The electron affinity, minimum direct gap and ionisation energy given here for 11 films with (11-20) faces that contain oxygen are calculated values (HSE06@PBE, GPAW). Prior to these calculations, the crystal structures were relaxed with r2SCAN.

| crystal | crystal structure | film | electron affinity (eV) | minimum direct gap (eV) | ionisation energy (eV) |
|---|---|---|---|---|---|
| LaLuO3(11-20) | P3m1 | 5.6 Å | 1.286 | 4.4 | 5.3 |
| NaCNO(11-20) | R3m | 5.2 Å | 1.288 | 5.7 | 7.0 |
| La2SO2(11-20) | P-3m1 | 6.0 Å | 1.329 | 3.5 | 4.7 |
| BaMgC2O6(11-20) | R-3m | 5.0 Å | 2.097 | 5.8 | 7.9 |
| KIO3(11-20) | R3m | 6.2 Å | 2.357 | 4.8 | 7.1 |
| Al2CO(11-20) | P-6m2 | 5.2 Å | 2.702 | 3.5 | 5.4 |
| MgZnO2(11-20) | P-6m2 | 5.2 Å | 3.211 | 4.0 | 6.2 |
| PbSbAsO6(11-20) | P312 | 7.8 Å | 4.148 | 4.2 | 8.3 |
| GaAgO2(11-20) | R-3m | 7.5 Å | 4.274 | 1.9 | 6.2 |
| AlInO3(11-20) | R3m | 8.1 Å | 4.552 | 3.1 | 7.7 |
| GaInO3(11-20) | R3c | 7.9 Å | 5.259 | 2.9 | 8.1 |

- With some exceptions, the crystals with a larger minimum direct gap are those with a smaller electron affinity.
- Although the minimum direct gap of BaMgC2O6(11-20) (5.8 eV) is larger than that of LaLuO3(11-20) (4.4 eV), the electron affinity of BaMgC2O6(11-20) (2.097 eV) is larger than that of LaLuO3(11-20) (1.286 eV).
- A further exception is PbSbAsO6(11-20): its minimum direct gap of 4.2 eV is larger than that of La2SO2(11-20) (3.5 eV), yet its electron affinity of 4.148 eV is larger than that of La2SO2(11-20) (1.329 eV).
- GaInO3(11-20) has the largest electron affinity of all entries, 5.259 eV, while LaLuO3(11-20) has the smallest electron affinity, 1.286 eV.
- For the 3 crystals that contain carbon, the mean electron affinity is 2.029 eV. For the remaining crystals it is 3.302 eV.